This table contains calculated values of mean nearest-neighbour distance, surface energy and density of states near the Fermi level for 8 films that contain tellurium. All calculations were done in CP2K 2026.2 using LDA.

| crystal | crystal structure | film | mean nearest-neighbour distance (Å) | surface energy (J/m²) | DOS within 0.2 eV of the Fermi level (states/eV per atom) |
|---|---|---|---|---|---|
| ZrTe(010) | Pnma | 5.6 Å | 2.7913 | 1.200 | 1.0 |
| GeSb2Te2Se2(10-11) | R-3m | 3.5 Å | 2.7356 | 0.518 | 0.5 |
| NiTeSe(11-20) | P3m1 | 3.7 Å | 2.3277 | 0.667 | 0.5 |
| NiTe2(11-20) | CdI2 type | 9.6 Å | 2.4670 | 0.795 | 0.6 |
| ZnNiAs2Te2(100) | Pmn2_1 | 8.7 Å | 2.4181 | 0.248 | 0.3 |
| NiTe(11-20) | NiAs type | 6.0 Å | 2.5008 | 0.769 | 0.8 |
| GeSb2Te4(10-11) | R-3m | 7.6 Å | 2.8110 | 0.422 | 0.5 |
| CdSnTe2(11-20) | R-3m | 8.7 Å | 2.8504 | 0.384 | 0.1 |

The density of states near the Fermi level ranges from 0.1 states/eV per atom for CdSnTe2(11-20) to 1.0 states/eV per atom for ZrTe(010). For most crystals in the table, a higher density of states near the Fermi level corresponds to a higher surface energy. The trend is broken by ZnNiAs2Te2(100) and CdSnTe2(11-20). With 0.3 states/eV per atom, ZnNiAs2Te2(100) has a higher density of states near the Fermi level than CdSnTe2(11-20) with 0.1 states/eV per atom, but the surface energy of ZnNiAs2Te2(100) (0.248 J/m²) is lower than that of CdSnTe2(11-20) (0.384 J/m²).